Using LAMMPS with EAM, we calculated the shear modulus and elastic constant C44 of 12 crystals that contain tantalum. The results are tabulated here.

| crystal | structure | shear modulus (GPa) | C44 (GPa) |
|---|---|---|---|
| Ta6Co7 | R-3m | 50.73 | 33.5 |
| Ta7Ag | Im-3m | 63.35 | 81.9 |
| Ta3Pt | Pm-3n | 51.15 | 33.5 |
| TiTa6 | R-3 | 62.57 | 54.4 |
| Ta3Mo2 | R-3m | 87.35 | 79.6 |
| Ta3Ni4 | R-3 | 71.43 | 69.7 |
| Zr2Ta | P3m1 | 41.81 | 37.0 |
| ZrTa | R-3m | 24.94 | 21.8 |
| Ta2Ag | I4/mcm | 56.35 | 65.8 |
| ZrTiTa12 | R-3 | 63.30 | 55.7 |
| TaW | CsCl type | 103.15 | 120.1 |
| Ti2TaCo8Mo | P3m1 | 60.39 | 47.0 |

The data show a tendency for shear modulus to be higher where elastic constant C44 is higher. For Ta2Ag and TiTa6, the trend is reversed: 65.8 GPa against 54.4 GPa in elastic constant C44, but 56.35 GPa against 62.57 GPa in shear modulus, so the shear modulus of Ta2Ag is lower.

Crystals that contain zirconium (3 in total) have a mean shear modulus of 43.35 GPa, against 67.39 GPa for the others. Shear moduli range from 24.94 GPa for ZrTa to 103.15 GPa for TaW.